**Computed minimum optical phonon frequency, electron mean free path at 300 K, c-axis Drude plasma energy and c-axis product of resistivity and mean free path for crystals of space group P3m1**

Using the unnamed code at the PBEsol level, I obtained the minimum optical phonon frequency, electron mean free path at 300 K, c-axis Drude plasma energy and c-axis product of resistivity and mean free path for 11 crystals of space group P3m1, as tabulated below.

```
crystal   min. optical phonon at Γ (cm⁻¹)  electron mean free path at 300 K (nm)  c-axis Drude plasma energy (eV)  c-axis product of resistivity and mean free path (×10⁻¹⁶ Ω m²)
Al2Cu3Ag                             51.4                                   15.1                             7.77                                                             9.7
TiTaN                               165.2                                   12.2                             3.58                                                            18.9
TaVC                                183.9                                   11.7                             2.71                                                            23.9
NiAuSnSb                             78.2                                   10.5                             4.77                                                            16.2
GaCuAg                               70.8                                   10.0                             8.24                                                             9.3
TaNb2WC2                             76.7                                    8.2                             4.52                                                            13.4
Ta2NbCN2                            118.7                                    7.4                             1.46                                                            87.6
NiCuRu                              114.9                                    5.5                             5.16                                                             9.3
HfMoPC                              131.1                                    3.6                             1.31                                                            99.3
NbVN2                               114.7                                    2.2                             3.20                                                            15.9
NbMoSiC                             174.6                                    1.6                             3.79                                                            11.1
```

In terms of minimum optical phonon frequency, TaVC (183.9 cm⁻¹) and Al2Cu3Ag (51.4 cm⁻¹) mark the two ends of the set. As a rule, though not without exceptions, the crystals with a higher minimum optical phonon frequency are those whose c-axis Drude plasma energy is lower. An exception: NbMoSiC has a higher minimum optical phonon frequency than Ta2NbCN2 (174.6 cm⁻¹ against 118.7 cm⁻¹), yet its c-axis Drude plasma energy of 3.79 eV is higher than the 1.46 eV of Ta2NbCN2. I find another exception in TaVC and HfMoPC. With 183.9 cm⁻¹ against 131.1 cm⁻¹, TaVC has the higher minimum optical phonon frequency, but its c-axis Drude plasma energy is higher than that of HfMoPC, at 2.71 eV compared with 1.31 eV. The mean minimum optical phonon frequency is 79.0 cm⁻¹ for the 3 crystals that contain copper and 130.4 cm⁻¹ for those that do not. These calculations do not show whether all of these crystals can be made, and some of them exist only on paper.